### A table of electron affinity, band gap and ionisation energy for films that contain strontium

This table covers 20 films that contain strontium. For each, it gives the electron affinity, band gap and ionisation energy, calculated with HSE06@PBE in GPAW 26.7.0. Before these calculations, all structures had been relaxed with PBEsol.

| crystal | crystal structure | film | electron affinity (eV) | band gap (eV) | ionisation energy (eV) |
|---|---|---|---|---|---|
| SrMoSnO6(11-20) | P312 | 5.3 Å | 4.9 | 3.5 | 8.34 |
| SrSb2O6(10-11) | P-31m | 3.5 Å | 4.2 | 3.6 | 7.80 |
| SrCdSbF(100) | P4/nmm | 6.6 Å | 2.8 | 0.6 | 3.40 |
| SrZnNF(100) | P4/nmm | 5.5 Å | 2.6 | 1.7 | 4.32 |
| SrCaSn(010) | Pnma | 10.3 Å | 2.5 | 0.6 | 3.08 |
| SrCdF4(11-20) | R-3m | 4.0 Å | 2.3 | 6.5 | 8.82 |
| Ba3Sr2S5(110) | – | 11 Å, Sr at the surface | 2.2 | 2.7 | 4.81 |
| Sr3As4(010) | Fdd2 | 4.4 Å | 2.1 | 1.7 | 3.77 |
| BaSrSn2S4(010) | – | 12 Å, Sr at the surface | 2.0 | 2.4 | 4.42 |
| SrSe(110) | rock salt | 11.0 Å | 2.0 | 2.6 | 4.63 |
| SrCaS2(110) | – | 8 Å, Ca at the surface | 2.0 | 3.4 | 5.35 |
| Sr4As2O(100) | I4/mmm | 9.6 Å | 2.0 | 1.0 | 2.98 |
| Sr2ZrHfO6(100) | I4/m | 8.6 Å | 1.8 | 5.3 | 7.12 |
| SrLaGaO4(100) | I4mm | 9.6 Å | 1.5 | 4.1 | 5.62 |
| BaSrI2F2(010) | P2_1/m | 9.1 Å | 1.5 | 5.2 | 6.64 |
| SrHfO3(100) | I4/mcm | 5.7 Å | 1.4 | 5.1 | 6.51 |
| BaSr2O3(10-10) | P-3m1 | 6.4 Å | 1.1 | 1.5 | 2.61 |
| SrF2(111) | fluorite | 16.6 Å | 1.0 | 8.5 | 9.53 |
| SrCaF4(11-20) | R-3m | 4.0 Å | 1.0 | 7.9 | 8.93 |
| BaSrO4(100) | Pmn2_1 | 5.1 Å | 0.8 | 3.9 | 4.71 |

A trend links the two properties. When the band gap is larger, the ionisation energy is usually higher as well. An exception is SrHfO3(100). Its band gap of 5.1 eV is larger than the 3.5 eV of SrMoSnO6(11-20). Its ionisation energy of 6.51 eV is lower than the 8.34 eV of SrMoSnO6(11-20). SrF2(111) has the highest ionisation energy, 9.53 eV. BaSr2O3(10-10) has the lowest ionisation energy, 2.61 eV.